Electron affinity, ionisation energy and band gap in a set of films with (010) faces

The table below lists the electron affinity, ionisation energy and band gap of 11 films with (010) faces, as calculated with PW91 in SIESTA. Before the calculations, the structures were relaxed with PBEsol.

| crystal | crystal structure | film | electron affinity (eV) | ionisation energy (eV) | band gap (eV) |
|---|---|---|---|---|---|
| Y2ScGaN4(010) | Cm | 8.1 Å | 2.502 | 3.128 | 0.626 |
| MgZnO2(010) | C2/m | 4.5 Å | 3.853 | 4.046 | 0.193 |
| Ba2LaTaO6(010) | C2/m | 6.1 Å | 1.702 | 4.319 | 2.618 |
| Si7Sn(010) | Cmm2 | 19.0 Å, H-capped | 3.951 | 4.324 | 0.373 |
| RbHfAgTe3(010) | P2_1/m | 8.3 Å | 3.270 | 4.465 | 1.195 |
| Sc2TiSiO7(010) | Cm | 4.3 Å | 1.900 | 5.081 | 3.181 |
| LiAsSe2(010) | Cc | 13.5 Å | 4.489 | 5.157 | 0.668 |
| Ta2O5(010) | Cmmm | 13.0 Å | 4.537 | 5.372 | 0.836 |
| GaInN2(010) | Cm | 6.7 Å | 4.452 | 5.455 | 1.004 |
| V2O5(010) | Pmmn | 5.8 Å | 4.838 | 6.426 | 1.588 |
| Li2NbSbO6(010) | Amm2 | 13.3 Å | 6.047 | 7.584 | 1.537 |

As a rule, those crystals whose electron affinity is larger also have an ionisation energy that is higher. Not every pair follows the trend. MgZnO2(010), whose electron affinity is larger than that of Sc2TiSiO7(010) (3.853 eV versus 1.900 eV), has an ionisation energy of 4.046 eV, which is lower than the 5.081 eV found for Sc2TiSiO7(010). The electron affinity ranges from 1.702 eV for Ba2LaTaO6(010) to 6.047 eV for Li2NbSbO6(010).